**Calculated change in volume per atom, maximum atomic spin moment, gap between filled and empty levels and distance to the site's neighbours of lead-doped crystals**

Below are the change in volume per atom, maximum atomic spin moment, gap between filled and empty levels and distance to the site's neighbours for 9 lead-doped crystals. I obtained every value from PBE calculations run in VASP 6.6.1.

```
crystal     crystal structure                                                               defect  change in volume (%)  max. spin moment of an atom (μB)  gap between filled and empty levels (eV)  mean distance to neighbours (Å)
Fe2BiSbO6                  R3                                           Pb-doped, cell of 40 atoms                   8.0                               3.8                                      0.50                           2.3405
AlGaB4N6                 P3m1                                           Pb-doped, cell of 48 atoms                   3.3                               0.3                                      0.39                           2.0956
ZnGa2S4                   I-4                                           Pb-doped, cell of 35 atoms                   2.1                               0.1                                      0.21                           2.6744
LaYAl2O6                 Imm2                                           Pb-doped, cell of 40 atoms                   6.5                               0.3                                      0.17                           2.2385
Al5GaN6                    R3                                           Pb-doped, cell of 48 atoms                   2.5                               0.2                                      0.06                           2.2654
Al3Ga3AsP5                 P1                                           Pb-doped, cell of 36 atoms                   2.6                               0.1                                      0.02                           2.7025
AlGaInN3                   Cm                                           Pb-doped, cell of 36 atoms                   1.4                               0.2                                      0.00                           2.2993
Al2GaInP4               P-42m                                           Pb-doped, cell of 32 atoms                   1.3                               0.1                                      0.00                           2.6886
GaAlN2                   C222  Pb-doped, −0.5% biaxial strain in the (110) plane, cell of 32 atoms                   2.9                               0.1                                      0.00                           2.2540
```

As far as I can see, the gap between filled and empty levels tends to follow the maximum atomic spin moment: where the maximum atomic spin moment is larger, the gap between filled and empty levels is usually larger too. I note an exception in Pb-doped AlGaInN3 compared with Pb-doped ZnGa2S4: its maximum atomic spin moment is larger (0.2 μB versus 0.1 μB), while its gap between filled and empty levels is smaller (0.00 eV versus 0.21 eV).